# Crystals that contain sulfur: computed Debye temperature, Young's modulus and density

The table summarizes the Debye temperature, Young's modulus and density computed for 10 crystals that contain sulfur, using the r2SCAN method as implemented in GPAW.

| crystal | elastic Debye temperature (K) | Young's modulus (GPa) | density (g/cm³) |
|---|---|---|---|
| Li2ZnSiS4 (I-4) | 377 | 60.55 | 2.5 |
| NaSrLiGeS4 (I-4) | 299 | 49.34 | 3.0 |
| GaInS3 (R3c) | 293 | 71.43 | 4.6 |
| Li2Ga2TeS3 (C2) | 289 | 54.02 | 3.5 |
| Ga2AgAsS2 (I-4m2) | 283 | 72.75 | 4.8 |
| Sn4Se3S (Pm-3m) | 258 | 79.36 | 5.8 |
| In2CdS4 (I-4) | 218 | 41.77 | 4.3 |
| Zn2Hg2SeS3 (P3m1) | 216 | 57.47 | 6.3 |
| Pb4Se3S (Pm-3m) | 209 | 74.69 | 7.9 |
| Cd2SeS (Pmn2_1) | 198 | 44.51 | 5.2 |

Among the crystals listed, Pb4Se3S exhibits the highest density, at 7.9 g/cm³, while Li2ZnSiS4 exhibits the lowest, at 2.5 g/cm³. A higher density is generally accompanied by a lower Debye temperature, although the trend is not strict. One counterexample is found in Ga2AgAsS2, whose density is higher than that of In2CdS4 (4.8 g/cm³ against 4.3 g/cm³) while its Debye temperature is higher (283 K against 218 K). A similar exception is presented by Zn2Hg2SeS3 and Cd2SeS. For Zn2Hg2SeS3, a higher density was calculated (6.3 g/cm³, compared with 5.2 g/cm³ for Cd2SeS), but the Debye temperature obtained for Zn2Hg2SeS3 (216 K) is higher than that of Cd2SeS, which amounts to 198 K. The mean density is 3.0 g/cm³ for the 3 members that contain lithium and 5.6 g/cm³ for the remainder of the set.